# Distance to the site's neighbours, change in volume per atom and substitution energy for a set of point defects in crystals that contain calcium

The following table gives calculated values for 8 point defects in crystals that contain calcium: the distance to the site's neighbours, change in volume per atom and substitution energy, obtained with PBEsol in the unnamed plane-wave code.

| crystal | crystal structure | defect | mean distance to neighbours (Å) | change in volume (%) | substitution energy (eV) |
|---|---|---|---|---|---|
| CaAl8Au4Si | P4mm | Ag-doped, cell of 28 atoms | 2.5795 | 0.2 | 1.063 |
| Ca3Zn2Cu2P4 | P-3m1 | Ge-doped, cell of 33 atoms | 2.3659 | 1.2 | 1.330 |
| Ca3SnO | Pm-3m | Ge-doped, cell of 40 atoms | 3.3352 | -0.8 | 0.398 |
| Ca4GeN4 | P2_1/c | Al-doped, cell of 36 atoms | 1.9203 | -0.1 | -0.089 |
| CaB3C3 | R3m | Ce-doped, cell of 28 atoms | 2.7014 | -0.6 | -0.991 |
| Ca3Ag3SbAs2 | P-62m | Au-doped, cell of 54 atoms | 3.1354 | -0.1 | -0.150 |
| CaP | P-62m | Pb-doped, cell of 36 atoms | 2.5894 | 2.5 | 2.451 |
| Ca2Ta2O7 | Fd-3m | P-doped, cell of 44 atoms | 2.3640 | 3.0 | 8.090 |

On the whole, the substitution energy and the change in volume per atom rise together: where the substitution energy is higher, the change in volume per atom is mostly larger too. The trend does not hold for Ge-doped Ca3SnO and Au-doped Ca3Ag3SbAs2. Although Ge-doped Ca3SnO has the higher substitution energy, 0.398 eV compared with -0.150 eV, its change in volume per atom of -0.8 % is smaller than that of Au-doped Ca3Ag3SbAs2, -0.1 %.

We consider neutral defects only, and the energies assume that atoms are exchanged with the pure elements.